## Data set of density and effective electron mass for crystals that contain strontium

Each row of the table is one of 19 crystals that contain strontium, and the columns give the density and effective electron mass. All values come from calculations with WC, run in SIESTA 5.4.2.

```
crystal            structure  density (g/cm³)  electron mass (mₑ)
SrSnO3      cubic perovskite            6.191                0.16
Sr3Bi2O8                R-3m            6.120                0.22
Sr2ZrPbO6             P4/mmm            6.405                0.29
SrZnO2                  Cmcm            5.620                0.30
Sr3PbO4                Pm-3m            6.506                0.32
Sr2CaSe3               P-3m1            4.422                0.36
Sr2ZrSnO6              Fm-3m            5.760                0.38
SrS                rock salt            3.711                0.39
BaSr2Hf3O9              Cmmm            7.869                0.46
SrHfO3                   R3m            7.566                0.46
BaSrZr2O6              Fm-3m            5.792                0.47
BaSrZr2O6               Amm2            5.796                0.48
Sr2H2BrCl               P4mm            4.036                0.55
SrHfO3                  Imma            7.723                0.55
BaSrTi2O6               P4mm            5.623                0.56
Sr2ZrTiO6               Amm2            5.248                0.57
BaSrHfTiO6              Pmmm            6.912                0.60
BaSrTi2O6                 Cm            5.651                0.68
SrLaGaO4                I4mm            6.422                0.71
```

In this table, the effective electron mass and the density show no clear relation to each other. The effective electron mass hardly separates SrHfO3 (Imma) (0.55 mₑ) from BaSrTi2O6 (P4mm) (0.56 mₑ), whereas the density does: 7.723 g/cm³ for SrHfO3 (Imma) and 5.623 g/cm³ for BaSrTi2O6 (P4mm).